## The lattice parameter c and volume per atom of selected crystals of the NiAs type, as calculated

What follows is a table of lattice parameter c and volume per atom for 18 crystals of the NiAs type, computed with GPAW 26.7.0 at the PBEsol level.

| crystal | c (Å) | volume per atom (Å³) |
|---|---|---|
| ZrAs | 6.6329 | 20.2 |
| MnSb | 5.4298 | 18.6 |
| FeSi | 6.9968 | 11.1 |
| CrTe | 5.9261 | 20.9 |
| SiC | 4.7444 | 8.4 |
| CdS | 6.3570 | 20.0 |
| CdO | 5.7094 | 13.1 |
| VSe | 5.7774 | 16.8 |
| AlNi | 7.6949 | 12.2 |
| CdTe | 7.0244 | 27.2 |
| PdSb | 5.5804 | 20.1 |
| AlCo | 7.6903 | 12.0 |
| InSn | 6.4531 | 28.0 |
| CoAg | 8.9391 | 13.8 |
| NbSi | 8.0334 | 15.7 |
| PdSe | 5.6481 | 17.9 |
| CdSe | 6.5606 | 22.5 |
| AlRh | 7.8612 | 13.9 |

In this table, the lattice parameter c and the volume per atom show no clear relation to each other. The lattice parameter c hardly separates CdS (6.3570 Å) from InSn (6.4531 Å), while the volume per atom does: 20.0 Å³ against 28.0 Å³. The 3 crystals that contain silicon have a mean volume per atom of 11.7 Å³, compared with 18.5 Å³ for the rest. The volume per atom is largest for InSn, with 28.0 Å³, and smallest for SiC, with 8.4 Å³.